This table gives the mean nearest-neighbour distance and density of 11 crystals that contain indium. The figures were calculated, using PET-OMAD-S within UPET. Bear in mind that the mean atomic mass is a property of the formula alone and not an output of the calculations.

| crystal | mean nearest-neighbour distance (Å) | density (g/cm³) | mean atomic mass (u) |
|---|---|---|---|
| Al5InN6 (P4/mmm) | 1.9970 | 5.03 | 27.8 |
| Al2InBN4 (Pmm2) | 1.7736 | 4.64 | 29.5 |
| YSc3InN5 (Imm2) | 2.2521 | 5.62 | 40.9 |
| InF3 (ReO3 type) | 2.0730 | 4.00 | 43.0 |
| Y2AlGa2InN6 (P1) | 1.9910 | 5.51 | 45.3 |
| Al3In3Sb2N4 (P3m1) | 2.2218 | 5.62 | 60.4 |
| AlGaIn4AsP5 (Cm) | 2.4685 | 4.53 | 65.5 |
| InAgS2 (I-42d) | 2.4870 | 4.98 | 71.7 |
| Ga2In3As2P3 (Imm2) | 2.4877 | 4.98 | 72.7 |
| Ga3In2SbAs4 (R3m) | 2.5055 | 5.47 | 86.0 |
| InIr (CsCl type) | 2.7822 | 15.38 | 153.5 |

- The mean atomic mass and the mean nearest-neighbour distance tend to rise together: a higher mean atomic mass mostly goes with a larger mean nearest-neighbour distance.
- One case running against this is Y2AlGa2InN6, whose mean atomic mass (45.3 u) exceeds that of YSc3InN5 (40.9 u) while its mean nearest-neighbour distance (1.9910 Å) is smaller than that of YSc3InN5 (2.2521 Å).
- The largest mean nearest-neighbour distance in the table belongs to InIr, at 2.7822 Å, and the smallest to Al2InBN4, at 1.7736 Å.